Below are 13 point defects in crystals that contain germanium. For each one, unnamed-code calculations at the HSE06 level give the maximum gap near the Fermi level and change in volume per atom shown.

| crystal | crystal structure | defect | max. gap near the Fermi level (eV) | change in volume (%) |
|---|---|---|---|---|
| Ge | diamond | 1.85% Li | 0.25 | 0.302 |
| Ag2GeTeS2 | Imm2 | 25% Cd | 0.41 | 2.155 |
| Zn2GeSnAs4 | I-4 | In-doped, cell of 40 atoms | 0.81 | -0.100 |
| ZnGeP2 | I-42d | Se-doped, cell of 32 atoms | 1.30 | 1.355 |
| CdGeP2 | I-42d | Si-doped, cell of 40 atoms | 1.77 | -0.577 |
| MgGeP2 | I-42d | 25% Pb | 1.78 | 4.596 |
| GeO2 | Pbcn | Se-doped, cell of 24 atoms | 3.29 | 3.620 |
| BaGeB2O6 | R-3 | N-doped, cell of 40 atoms | 3.38 | 0.634 |
| ZnGeO3 | R3c | Si-doped, cell of 40 atoms | 3.89 | -1.424 |
| In2Ge2O7 | C2/m | Si-doped, cell of 33 atoms | 4.02 | -1.464 |
| La2MgGeO6 | R-3 | Sb-doped, cell of 70 atoms | 4.19 | 2.210 |
| MgGeO3 | R-3 | 4.17% S | 4.73 | 3.872 |
| CaGe2O5 | Pbam | Si-doped, cell of 32 atoms | 4.91 | -1.510 |

The change in volume per atom is largest for MgGeP2 with 25% Pb, at 4.596 %, and smallest for Si-doped CaGe2O5, at -1.510 %. Knowing the maximum gap near the Fermi level of a crystal here tells you little about its change in volume per atom.